We take 7 crystals of space group Cmcm and compare their density and mean nearest-neighbour distance, calculated with PET-MAD-S 1.6 using UPET. Unlike the other columns, the mean atomic mass is fixed by the formula rather than calculated.

| crystal | mean atomic mass (u) | density (g/cm³) | mean nearest-neighbour distance (Å) |
|---|---|---|---|
| InI | 120.86 | 5.399 | 3.23 |
| InBr | 97.36 | 4.982 | 3.00 |
| SrPd | 97.02 | 5.919 | 2.97 |
| BaSi | 82.71 | 4.370 | 2.95 |
| Ag | 107.87 | 10.254 | 2.90 |
| InCl | 75.13 | 4.273 | 2.84 |
| LiTaO3 | 47.18 | 5.682 | 1.89 |

Crystals with a larger mean nearest-neighbour distance tend to have a higher mean atomic mass as well, though not in every case. Compare SrPd and Ag. The mean nearest-neighbour distance of SrPd is larger (2.97 Å against 2.90 Å), but its mean atomic mass is lower (97.02 u against 107.87 u).